Computed minimum direct gap, formation energy, mean nearest-neighbour distance and density of crystals that contain oxygen

Below are 6 crystals that contain oxygen with their minimum direct gap, formation energy, mean nearest-neighbour distance and density. All values are calculated: OFR2, run in VASP.

| crystal | minimum direct gap (eV) | formation energy (eV/atom) | mean nearest-neighbour distance (Å) | density (g/cm³) |
|---|---|---|---|---|
| Ba2ScAl3O8 (P3) | 3.88 | -3.12 | 1.92 | 4.0 |
| Li2O (rutile) | 3.64 | -1.78 | 1.88 | 1.8 |
| Na2O (rutile) | 1.11 | -1.18 | 2.26 | 2.1 |
| Rb2O (rutile) | 0.32 | -0.92 | 2.77 | 3.5 |
| K2O (rutile) | 0.65 | -1.00 | 2.64 | 2.1 |
| LaLuAl2O6 (P4/mmm) | 3.51 | -3.31 | 2.01 | 7.5 |

Rb2O has the highest formation energy in the table, -0.92 eV/atom. LaLuAl2O6 has the lowest, -3.31 eV/atom. The formation energy and the minimum direct gap tend to move in opposite directions here. Compare Ba2ScAl3O8 and LaLuAl2O6. The formation energy of Ba2ScAl3O8 is higher (-3.12 eV/atom against -3.31 eV/atom), but its minimum direct gap, 3.88 eV, is larger than that of LaLuAl2O6, 3.51 eV. Li2O -1.78 eV/atom, Na2O -1.18 eV/atom, K2O -1.00 eV/atom, Rb2O -0.92 eV/atom: one element moves down the periodic table, and the formation energy goes up at each step.